### Computed values of volumes per atom for crystals of space group P3m1 that contain arsenic

The following table holds calculated volumes per atom for 18 crystals of space group P3m1 that contain arsenic. The calculations used PBE and were run in GPAW 26.7.0. The column of mean atomic mass follows from the chemical formula and was not calculated.

```json
[
  {"crystal": "In2SbAs", "volume per atom (Å³)": 32.694, "mean atomic mass (u)": 107},
  {"crystal": "GaIn2Sb2As", "volume per atom (Å³)": 31.802, "mean atomic mass (u)": 103},
  {"crystal": "AlInBiAs", "volume per atom (Å³)": 30.988, "mean atomic mass (u)": 106},
  {"crystal": "Al4In4Sb5As3", "volume per atom (Å³)": 30.453, "mean atomic mass (u)": 88},
  {"crystal": "Ga2InBiAs2", "volume per atom (Å³)": 28.829, "mean atomic mass (u)": 102},
  {"crystal": "GaIn2As3", "volume per atom (Å³)": 27.611, "mean atomic mass (u)": 87},
  {"crystal": "Al2InSbAs2", "volume per atom (Å³)": 27.539, "mean atomic mass (u)": 73},
  {"crystal": "Ga2SbAs", "volume per atom (Å³)": 26.944, "mean atomic mass (u)": 84},
  {"crystal": "Al2SbAs", "volume per atom (Å³)": 26.725, "mean atomic mass (u)": 63},
  {"crystal": "Al2Ga3In3As8", "volume per atom (Å³)": 25.870, "mean atomic mass (u)": 75},
  {"crystal": "AlGa3In2As6", "volume per atom (Å³)": 25.730, "mean atomic mass (u)": 76},
  {"crystal": "In3AsPN", "volume per atom (Å³)": 23.663, "mean atomic mass (u)": 77},
  {"crystal": "LiCrAsBr", "volume per atom (Å³)": 19.526, "mean atomic mass (u)": 53},
  {"crystal": "In3B3AsP5", "volume per atom (Å³)": 18.826, "mean atomic mass (u)": 51},
  {"crystal": "AlGaAsN", "volume per atom (Å³)": 17.204, "mean atomic mass (u)": 46},
  {"crystal": "B2SbAs", "volume per atom (Å³)": 16.065, "mean atomic mass (u)": 55},
  {"crystal": "Al2B2AsPN2", "volume per atom (Å³)": 12.152, "mean atomic mass (u)": 26},
  {"crystal": "B2AsN", "volume per atom (Å³)": 9.899, "mean atomic mass (u)": 28}
]
```

On the whole, a higher mean atomic mass goes with a larger volume per atom. Compare In3AsPN and Al2InSbAs2: the first has the higher mean atomic mass, 77 u against 73 u, but its volume per atom is smaller, 23.663 Å³ against 27.539 Å³. AlGa3In2As6 and Al2SbAs form a second exception: AlGa3In2As6 has the higher mean atomic mass (76 u against 63 u), yet its volume per atom is smaller (25.730 Å³ against 26.725 Å³). With 32.694 Å³, In2SbAs has the largest volume per atom of all, while the volume per atom of B2AsN, 9.899 Å³, is the smallest in the table. The 4 crystals that contain boron have a mean volume per atom of 14.236 Å³, the others one of 26.827 Å³.